### Table of Debye temperature and band gap for crystals of two elements

For 10 crystals of two elements we calculated the Debye temperature and band gap with rSCAN in GPAW, and the results are gathered in the table below.

```
crystal,structure,elastic Debye temperature (K),band gap (eV)
CuCl,zinc blende,180,0.9
RbBr,rock salt,141,4.8
BaTe,rock salt,178,1.9
RbI,rock salt,113,4.4
PbSe,rock salt,206,0.6
BaSe,rock salt,217,2.3
AlN,rock salt,1238,5.4
BaO,rock salt,308,2.4
BaS,rock salt,257,2.5
AlSb,zinc blende,300,1.5
```

The band gap does not follow the Debye temperature in any recognisable pattern across this set. A clean trend appears in the series BaO 308 K, BaS 257 K, BaSe 217 K, BaTe 178 K: as one element is exchanged for the next one down its group, the Debye temperature goes down at each step.